## Crystals of three elements: maximum zone-centre phonon frequency without LO shift and elastic constant C13

Below are optB88-vdW results for 17 crystals of three elements. The calculations were run in CP2K and give the maximum zone-centre phonon frequency without LO shift and elastic constant C13 of each crystal.

| crystal | max. phonon at Γ, no LO shift (cm⁻¹) | C13 (GPa) |
|---|---|---|
| Pt2BrN (P-4m2) | 644.44 | 99 |
| ZrGeN2 (R-3m) | 543.85 | 76 |
| YGaN2 (P-4m2) | 601.25 | 110 |
| Pt4Se5S3 (P3m1) | 319.07 | 29 |
| La2WS6 (R-3) | 400.04 | 47 |
| HfTiS4 (P-3m1) | 350.81 | 12 |
| ScInN2 (P3m1) | 556.06 | 96 |
| HfSnS4 (P-3m1) | 341.68 | 13 |
| ReSeS (R3m) | 351.76 | 32 |
| Ge3I4Br2 (P-3m1) | 188.17 | 10 |
| LiInSe2 (P-4m2) | 361.65 | 27 |
| LiTaSe2 (P6_3/mmc) | 411.96 | 38 |
| Al2Ge2Te5 (P-3m1) | 278.68 | 18 |
| AlGaBi2 (P3m1) | 272.03 | 16 |
| PtSnS4 (P-3m1) | 338.03 | 22 |
| Hf3Te5Se (R3) | 186.71 | 10 |
| AlGaBi2 (I-42d) | 271.79 | 27 |

In this table, maximum zone-centre phonon frequency without LO shift and elastic constant C13 mostly rise together. A few crystals may depart from this. An example against the trend is HfTiS4. Its maximum zone-centre phonon frequency without LO shift of 350.81 cm⁻¹ exceeds the 271.79 cm⁻¹ of AlGaBi2 (I-42d). Its elastic constant C13 of 12 GPa is nonetheless lower than that of AlGaBi2 (I-42d), which is 27 GPa. Splitting the table helps here. The 4 crystals that contain nitrogen average 586.40 cm⁻¹ in maximum zone-centre phonon frequency without LO shift, and the rest average 313.26 cm⁻¹. Of all crystals listed, Pt2BrN has the highest maximum zone-centre phonon frequency without LO shift (644.44 cm⁻¹). Hf3Te5Se has the lowest maximum zone-centre phonon frequency without LO shift (186.71 cm⁻¹).